## Crystals of space group Cmm2 that contain carbon and their calculated lattice parameter c and formation energy

The entries in the table are the lattice parameter c and formation energy of 14 crystals of space group Cmm2 that contain carbon, computed with r2SCAN in VASP. Unlike the other columns, the mean atomic mass needs no calculation. It is fixed by the formula alone.

```
crystal,c (Å),formation energy (eV/atom),mean atomic mass (u)
Mo3Ge2PbC2,5.7576,0.67,83
Si5C3,5.2479,0.49,22
Si3Ge2PbC2,5.3742,0.45,58
Ta3Ge2PbC2,5.7112,0.43,115
Si3Ge2SnC2,5.3199,0.38,47
Si5GeC2,5.0351,0.30,30
NbSi3Ge2C2,5.4283,0.27,43
HfSi3Ge2C2,5.5478,0.15,54
ZrSi3Ge2C2,5.6030,0.13,43
Hf3Ge2PbC2,5.9364,0.09,114
Zr3Ge2PbC2,6.0127,0.04,81
Zr3TaGe2C2,6.3606,-0.18,78
Zr3NbGe2C2,6.3767,-0.18,67
Zr3HfGe2C2,6.4624,-0.23,78
```

The largest lattice parameter c in the table belongs to Zr3HfGe2C2 (6.4624 Å), the smallest to Si5GeC2 (5.0351 Å). As a rule, though not always, a crystal with a higher formation energy has a smaller lattice parameter c. An exception is found in Mo3Ge2PbC2 and Si5GeC2, where the crystal with the higher formation energy, Mo3Ge2PbC2 (0.67 eV/atom against 0.30 eV/atom), has the larger lattice parameter c, 5.7576 Å against 5.0351 Å. Taking the 7 crystals that contain silicon as one group and the rest as another, the mean lattice parameter c comes to 5.3652 Å and 6.0882 Å.